Table of c-axis Drude plasma energy and product of resistivity and mean free path for crystals of two elements

Calculations with PBE in VASP gave the c-axis Drude plasma energy and product of resistivity and mean free path shown here. The table contains 17 crystals of two elements. No calculation was needed for the mean atomic mass. The formula determines it.

| crystal | mean atomic mass (u) | c-axis Drude plasma energy (eV) | resistivity × mean free path (×10⁻¹⁶ Ω m²) |
|---|---|---|---|
| TaC2 (P6/mmm) | 68.32 | 9.592 | 4.6 |
| Re2W (I4/mmm) | 185.42 | 8.363 | 4.9 |
| Al5Cu (P4/mmm) | 33.08 | 9.137 | 6.3 |
| CoPd (P4/mmm) | 82.68 | 6.443 | 6.5 |
| RuRe5 (P-62m) | 172.02 | 6.902 | 7.1 |
| CoPd (WC type) | 82.68 | 5.867 | 7.1 |
| NiPd (P4/nmm) | 82.56 | 5.216 | 7.3 |
| TaMo (P4/nmm) | 138.45 | 6.968 | 7.4 |
| Cu2Pt3 (P-3m1) | 142.47 | 5.606 | 7.8 |
| SnPb (P4/nmm) | 162.95 | 8.656 | 8.1 |
| AgAu (P4/mmm) | 152.42 | 8.134 | 9.3 |
| CaAg (CsCl type) | 73.97 | 6.309 | 9.4 |
| Ru2Ge3 (I4/mmm) | 84.01 | 3.606 | 12.0 |
| AlNi (P3m1) | 42.84 | 4.117 | 12.5 |
| NbAl (I4_1/amd) | 59.94 | 5.256 | 13.2 |
| VP (NiAs type) | 40.96 | 3.482 | 14.8 |
| Ti3S2 (R32) | 41.54 | 1.395 | 42.9 |

The product of resistivity and mean free path and the c-axis Drude plasma energy tend to move in opposite directions. Where the product of resistivity and mean free path is larger, the c-axis Drude plasma energy is mostly lower. Against the trend, the c-axis Drude plasma energy of SnPb is higher than that of CoPd (P4/mmm), at 8.656 eV against 6.443 eV. This holds although the product of resistivity and mean free path of SnPb is larger, at 8.1 ×10⁻¹⁶ Ω m² against 6.5 ×10⁻¹⁶ Ω m². AgAu and CoPd (WC type) form one more exception. With 9.3 ×10⁻¹⁶ Ω m², AgAu has a larger product of resistivity and mean free path than CoPd (WC type) with 7.1 ×10⁻¹⁶ Ω m². Even so, AgAu has a higher c-axis Drude plasma energy, at 8.134 eV against 5.867 eV. Among these crystals, the product of resistivity and mean free path is largest for Ti3S2 (42.9 ×10⁻¹⁶ Ω m²). It is smallest for TaC2 (4.6 ×10⁻¹⁶ Ω m²).